Data set on crystals of space group Fddd, with mean nearest-neighbour distance and band gap

This entry records mean nearest-neighbour distance and band gap of 11 crystals of space group Fddd. The values were calculated with r2SCAN, using VASP 6.6.1.

| crystal | mean nearest-neighbour distance (Å) | band gap (eV) |
|---|---|---|
| K2VAgS4 | 2.490 | 1.5 |
| K2NbAgS4 | 2.589 | 2.4 |
| Rb2TaAgS4 | 2.618 | 2.9 |
| Co2B | 2.103 | 0.0 |
| ThOs2B2 | 2.253 | 0.0 |
| Cs2TaAgS4 | 2.648 | 2.9 |
| Cs2LiVS4 | 2.539 | 1.9 |
| VSi2 | 2.454 | 0.0 |
| Al2Ru | 2.569 | 0.2 |
| TiGe2 | 2.623 | 0.0 |
| K2TaAgS4 | 2.588 | 2.8 |

A tendency showed between band gap and mean nearest-neighbour distance: the two mostly rose together. The comparison of Cs2LiVS4 with TiGe2 ran the other way. With 1.9 eV against 0.0 eV, Cs2LiVS4 had the larger band gap, yet its mean nearest-neighbour distance of 2.539 Å was smaller than the 2.623 Å of TiGe2. Down the group (K2VAgS4 1.5 eV, K2NbAgS4 2.4 eV, K2TaAgS4 2.8 eV), the band gap went up step by step.